Here are 11 crystals that contain iron. Their net spin moment per atom and elastic constant C13 were calculated with PBE in the unnamed code.

| crystal | net moment per atom (μB) | C13 (GPa) |
|---|---|---|
| FeAgC2O6 (R-3) | 0.50 | 45.7 |
| BaHfFe2O6 (P4/mmm) | 0.54 | 82.5 |
| La2AlFeO6 (R-3) | 0.50 | 94.8 |
| HfFeO3 (R-3) | 0.80 | 112.2 |
| Fe2Ni9Pt (P-3m1) | 0.98 | 115.1 |
| Fe2NiRu (P4/mmm) | 1.70 | 127.7 |
| FeHgPt2 (P4/mmm) | 0.91 | 133.9 |
| AlFe2Co (P4/mmm) | 1.48 | 141.4 |
| Fe2CoPd (P4/mmm) | 1.94 | 150.0 |
| MnFe6Co (P4/mmm) | 2.04 | 154.7 |
| Fe4Co3Ni (I4/mmm) | 2.14 | 173.0 |

Where the net spin moment per atom is larger, the elastic constant C13 is mostly higher as well. BaHfFe2O6 breaks the pattern relative to La2AlFeO6, with a larger net spin moment per atom (0.54 μB vs 0.50 μB) but a lower elastic constant C13 (82.5 GPa vs 94.8 GPa).

Some of these crystals exist only on paper, and calculations of this kind can't show which of them can be made.